# Calculated elastic constant C11, Young's modulus and elastic constant C33 of crystals that contain nickel

The table below lists the elastic constant C11, Young's modulus and elastic constant C33 of 19 crystals that contain nickel. All values were calculated with PET-OMat-S in UPET 0.3.1.

```
crystal      structure  C11 (GPa)  Young's modulus (GPa)  C33 (GPa)
Co3NiRu            R3m        376                    266     370.47
Ni6MoSi6        P6/mmm        296                    262     450.70
Al3NiRhRu         P4mm        292                    257     317.94
NiPtIr2           P3m1        455                    247     400.56
YFeNiSi2         I-4m2        241                    225     239.91
Al3NiRhIr         P4mm        287                    224     237.46
FeCo4Ni4        I4/mmm        333                    224     237.94
FeNi2Pt           R-3m        338                    214     335.70
MnFeCoNi5       P4/mmm        183                    198     234.43
MnNi3Pt4          P4mm        256                    198     222.24
Al3Ni12Hg       P4/mmm        230                    188     226.23
Co3Ni2Si10        R-3m        239                    148     243.65
FeCo2Ni           R-3m        274                    147     266.74
MnNiPt            P3m1        224                    144     267.88
Ta3Ni4             R-3        275                    143     325.39
CoNi2Cu4Pt        P4mm        180                    115     183.04
CdNi6Hg2Pb3      P-6m2        157                     97     138.18
NiTe         NiAs type        145                     90     132.67
NiRuSi4           R-3m        185                     90     226.43
```

Crystals with a higher Young's modulus mostly have a higher elastic constant C11 as well. Here is one case that does not fit: the Young's modulus is 198 GPa for MnFeCoNi5 and 143 GPa for Ta3Ni4, while the elastic constant C11 is 183 GPa for MnFeCoNi5 and 275 GPa for Ta3Ni4, so MnFeCoNi5 has the lower elastic constant C11 of the two. We find the same kind of exception for Al3NiRhRu and FeNi2Pt. With 257 GPa, Al3NiRhRu has the higher Young's modulus, while FeNi2Pt has 214 GPa. The elastic constant C11 of Al3NiRhRu, however, is lower: 292 GPa against 338 GPa for FeNi2Pt.